The table lists the transverse speed of sound, mean nearest-neighbour distance and Young's modulus of 14 crystals of space group Pm, calculated with PET-OMat-S+D3(BJ) in UPET.

| crystal | transverse speed of sound (km/s) | mean nearest-neighbour distance (Å) | Young's modulus (GPa) |
|---|---|---|---|
| Mg3HgSeS3 | 2.0 | 2.469 | 43.65 |
| Zn2TeSe | 2.1 | 2.500 | 63.65 |
| AlGaInAs3 | 2.6 | 2.485 | 83.01 |
| AlGa3In4N8 | 3.4 | 1.999 | 190.75 |
| Mn3HgSeS3 | 1.7 | 2.439 | 39.76 |
| Zn3HgSeS3 | 2.1 | 2.381 | 66.16 |
| CsSrI2Cl | 1.2 | 3.148 | 14.92 |
| Ga2In2Sb2AsP | 2.2 | 2.515 | 65.07 |
| Al2Ga2In2Sb5As | 2.2 | 2.630 | 64.33 |
| AlGaInSbAs2 | 2.4 | 2.529 | 75.10 |
| Al3InSbAsP2 | 3.0 | 2.430 | 87.81 |
| AlIn3SbAsP2 | 2.3 | 2.531 | 67.22 |
| AlGaSbAs | 2.6 | 2.511 | 81.05 |
| ScAl4Ga2InP8 | 3.2 | 2.376 | 87.80 |

As a tendency, the Young's modulus increases with the transverse speed of sound, so crystals with a higher transverse speed of sound mostly show a higher Young's modulus. An exception is Al2Ga2In2Sb5As, whose transverse speed of sound of 2.2 km/s is higher than that of Zn3HgSeS3 (2.1 km/s), while its Young's modulus, 64.33 GPa, is lower than that of Zn3HgSeS3, 66.16 GPa. Taking the 8 crystals that contain aluminium separately, their mean Young's modulus is 92.13 GPa, compared with 48.87 GPa for the remaining crystals.